### Calculated Poisson's ratio and mean nearest-neighbour distance, crystals of three elements

This table holds Poisson's ratio and mean nearest-neighbour distance of 19 crystals of three elements. None of it is measured. I calculated everything with PET-OMAD-S in UPET.

\begin{tabular}{lrr}
\hline
crystal & Poisson's ratio & mean nearest-neighbour distance (Å) \\
\hline
MgZnO2 (P3m1) & 0.3569 & 1.973 \\
ZrVC2 (P4/mmm) & 0.2404 & 2.196 \\
Y3Mg2Sn (P-3m1) & 0.2873 & 3.154 \\
BaHgO2 (R-3m) & 0.3803 & 2.137 \\
Zr2Nb4C3 (C2/m) & 0.3408 & 2.191 \\
Ge4TeS3 (R-3m) & 0.2696 & 2.716 \\
Ga2InAs3 (P3m1) & 0.2798 & 2.481 \\
ZnCuSe2 (R3m) & 0.3922 & 2.375 \\
GaAlP2 (P3m1) & 0.2731 & 2.359 \\
HfNb7N8 (Cmmm) & 0.3011 & 2.169 \\
SrAg2Ge2 (I4/mmm) & 0.2895 & 2.709 \\
GeSn4Te5 (I4) & 0.2732 & 2.991 \\
La4TeS3 (Pm-3m) & 0.3880 & 2.999 \\
InRuPb (Imma) & 0.3408 & 2.780 \\
Mg4TeS3 (Cm) & 0.3600 & 2.490 \\
VGe2Sb (R3m) & 0.3539 & 2.570 \\
BaSrCl4 (P4/mmm) & 0.3512 & 3.035 \\
Sc3In2N5 (I4/mmm) & 0.2339 & 2.232 \\
ScInN2 (P4/nmm) & 0.2451 & 2.224 \\
\hline
\end{tabular}

Y3Mg2Sn has the largest mean nearest-neighbour distance in the table, 3.154 Å. MgZnO2 has the smallest, 1.973 Å. The mean nearest-neighbour distance and the Poisson's ratio show no clear connection here. The mean nearest-neighbour distance hardly differs between ZrVC2 (2.196 Å) and Zr2Nb4C3 (2.191 Å). The Poisson's ratio does: 0.2404 against 0.3408.